Crystals of two elements: calculated volume per atom and Young's modulus

Using r2SCAN within VASP 6.6.1, we calculated the volume per atom and Young's modulus of 9 crystals of two elements. The results are collected in the table.

| crystal | volume per atom (Å³) | Young's modulus (GPa) |
|---|---|---|
| TaN (WC type) | 10.8 | 621.88 |
| Cu7W (Fm-3m) | 12.3 | 156.51 |
| MnNi (CsCl type) | 12.4 | 157.46 |
| OsRe (Pmma) | 14.3 | 621.05 |
| HfW2 (cubic Laves) | 18.2 | 270.31 |
| PdS (wurtzite) | 19.1 | 20.12 |
| Si5Sn (P3m1) | 22.3 | 139.14 |
| MgS (zinc blende) | 22.6 | 57.84 |
| SrSi2 (P4_332) | 23.3 | 88.94 |

With some exceptions, the crystals with a larger volume per atom show a lower Young's modulus. One departure from the trend concerns OsRe and Cu7W: the volume per atom of OsRe is larger (14.3 Å³ versus 12.3 Å³), yet its Young's modulus (621.05 GPa) is higher than that of Cu7W (156.51 GPa). Of all entries, TaN shows the highest Young's modulus, 621.88 GPa, whereas the Young's modulus of PdS, 20.12 GPa, is the lowest.